### Volume per atom and density of crystals that contain nickel

This table reports calculated volume per atom and density for 11 crystals that contain nickel. The calculations used PBE in SIESTA 5.4.2.

```
crystal             volume per atom (Å³)  density (g/cm³)
CoNi3Si4 (R3)                       11.3             6.36
Co2NiPdSi3Ge (Pm)                   13.1             6.94
NiCu7Ag2Pt2 (Pmmm)                  13.5            11.36
Ta4CoNi3Si4 (Pm)                    13.6            10.93
CoNiIrSi6 (I4mm)                    14.1             6.27
NiIrSiGe (Pm)                       14.2            10.25
NiSi (P6_3/mmc)                     15.5             4.65
In2Ni3 (R-3m)                       15.5             8.68
NiAu3 (Cu3Au type)                  16.4            16.46
CoNiSn2 (Pnnm)                      17.5             8.41
CoNi3Sn4 (P2/m)                     17.7             8.33
```

CoNi3Sn4 has the largest volume per atom in the table (17.7 Å³), and CoNi3Si4 the smallest volume per atom (11.3 Å³). In this set, volume per atom and density do not appear to be related in any clear way. The relation used throughout is that density equals the mean atomic mass over the volume per atom, where u and Å³ are converted to g/cm³ by the factor 1.6605. For the 6 crystals that contain silicon, the volume per atom averages 13.6 Å³. The other crystals average 16.1 Å³.